### Computed values of density, mean nearest-neighbour distance and band gap for crystals that contain selenium

I used VASP 6.6.1 with PBE to calculate the density, mean nearest-neighbour distance and band gap for 9 crystals that contain selenium. The table gives the values I obtained. The mean atomic mass in the table is not a result of my calculations. It follows directly from the formula of each crystal.

| crystal | structure | mean atomic mass (u) | density (g/cm³) | mean nearest-neighbour distance (Å) | band gap (eV) |
|---|---|---|---|---|---|
| Sr4Se3S | R-3m | 77 | 4.232 | 3.11 | 2.244 |
| In2CuAgSe2S2 | P-4 | 78 | 5.122 | 2.46 | 0.000 |
| ZnCd3Se3S | Pm | 84 | 5.130 | 2.53 | 0.662 |
| Cd8TeSe6S | F-43m | 96 | 5.286 | 2.66 | 0.371 |
| Te5Se | C2 | 119 | 5.860 | 2.78 | 0.277 |
| CdHgSeS | P222 | 106 | 6.198 | 2.62 | 0.000 |
| PdSe | P4_2/mmc | 93 | 6.793 | 2.47 | 0.000 |
| Pb4TeSeS2 | I-4m2 | 137 | 7.590 | 3.00 | 0.239 |
| Pt3P2Se2 | I2_13 | 115 | 8.150 | 2.29 | 0.000 |

At the top of the range for mean nearest-neighbour distance is Sr4Se3S with 3.11 Å, and at the bottom is Pt3P2Se2 with 2.29 Å. There is a rough trend in the table. The crystals with a larger mean nearest-neighbour distance usually also have a larger band gap. An example that breaks the pattern is Pb4TeSeS2 compared with ZnCd3Se3S. Its mean nearest-neighbour distance (3.00 Å) is larger than that of ZnCd3Se3S (2.53 Å), and still its band gap (0.239 eV) is smaller than the 0.662 eV of ZnCd3Se3S. Compared with measured values, volumes from PBE are usually slightly too large, and the densities slightly too low as a result.